## Crystals of the CsCl type compared by density of states near the Fermi level, lattice parameter a and density

Computed with PBEsol (GPAW): density of states near the Fermi level, lattice parameter a and density for 10 crystals of the CsCl type.

| crystal | DOS within 0.2 eV of the Fermi level (states/eV per atom) | a (Å) | density (g/cm³) |
|---|---|---|---|
| YAl | 0.4 | 3.5643 | 4.2 |
| CaTl | 0.5 | 3.8177 | 7.3 |
| MnRu | 0.6 | 2.9539 | 10.1 |
| LuCd | 0.8 | 3.6032 | 10.2 |
| ReW | 0.9 | 3.1179 | 20.3 |
| MnHg | 0.9 | 3.2486 | 12.4 |
| HfAu | 1.2 | 3.3638 | 16.4 |
| CuRh | 1.4 | 2.9393 | 10.9 |
| TiIr | 1.7 | 3.0848 | 13.6 |
| CoW | 1.8 | 2.9678 | 15.4 |

ReW tops the table in density with 20.3 g/cm³, while YAl sits at the bottom with 4.2 g/cm³. A higher density of states near the Fermi level usually goes with a higher density. An exception: TiIr has a higher density of states near the Fermi level than ReW (1.7 states/eV per atom, 0.9 states/eV per atom), and still its density is lower (13.6 g/cm³, 20.3 g/cm³).